For 8 crystals of four elements we list here the shear modulus and maximum zone-centre phonon frequency without LO shift, which were obtained from calculations with PBEsol, carried out in VASP 6.6.1.

| crystal | structure | shear modulus (GPa) | max. phonon at Γ, no LO shift (cm⁻¹) |
|---|---|---|---|
| MgZnHgO3 | P3m1 | 27.86 | 577.6 |
| ZrHfTeO3 | Pmm2 | 28.63 | 614.2 |
| NbIn2SbO8 | Cm | 34.82 | 891.2 |
| Al4SbAs2P | I-4 | 37.47 | 390.2 |
| ScAlIn2O6 | P4/mmm | 56.51 | 827.5 |
| TiNbPtRu | P4mm | 80.05 | 296.2 |
| Li2AlGaO4 | C2/m | 92.93 | 632.3 |
| Al2GaInO6 | P-3m1 | 94.65 | 743.2 |

Among these crystals the maximum zone-centre phonon frequency without LO shift is highest for NbIn2SbO8, at 891.2 cm⁻¹, and lowest for TiNbPtRu, at 296.2 cm⁻¹. As far as this set of crystals is concerned, the shear modulus gives no clear indication of the maximum zone-centre phonon frequency without LO shift. These results do not establish that each crystal can be made, since calculations of this kind cannot show that. Some of the crystals exist only on paper.